## Crystals that contain silicon: computed density of states near the Fermi level, density and mean nearest-neighbour distance

Calculations with r2SCAN, carried out in VASP 6.6.1, give the density of states near the Fermi level, density and mean nearest-neighbour distance of the 11 crystals that contain silicon listed below.

```
crystal        structure  DOS within 0.2 eV of the Fermi level (states/eV per atom)  density (g/cm³)  mean nearest-neighbour distance (Å)
ThOs2Si2          I4/mmm                                                      0.478            12.73                                 2.57
ThPt2Si2          I4/mmm                                                      0.450            12.54                                 2.59
PtSi           NiAs type                                                      0.326            11.70                                 2.52
Nb3Ir3Si2GeSn         Pm                                                      0.575            10.56                                 2.50
HfNi2Si             Pmma                                                      0.497            10.07                                 2.43
Ni3IrSiGe3            Pm                                                      0.282             9.37                                 2.35
TiTaSi2            P-6m2                                                      0.395             7.70                                 2.66
Co2PtSi6           P-3m1                                                      0.244             6.56                                 2.29
Si3Ge4Sn2C          Imm2                                                      0.094             4.85                                 2.36
ZrSi3Ge3C            R3m                                                      0.155             4.48                                 2.13
SiC            NiAs type                                                      0.073             4.01                                 2.03
```

A tendency can be seen for the density to be higher in crystals whose mean nearest-neighbour distance is larger. TiTaSi2 and PtSi run against this tendency: the mean nearest-neighbour distance of TiTaSi2 is larger (2.66 Å against 2.52 Å), yet its density is lower (7.70 g/cm³ against 11.70 g/cm³). Of all the entries, TiTaSi2 reaches the largest mean nearest-neighbour distance and SiC the smallest mean nearest-neighbour distance, at 2.66 Å and 2.03 Å respectively. For Ni3IrSiGe3, the mean nearest-neighbour distance is 2.35 Å and the density is 9.37 g/cm³. For Si3Ge4Sn2C, the mean nearest-neighbour distance is nearly the same at 2.36 Å, while the density is clearly different at 4.85 g/cm³.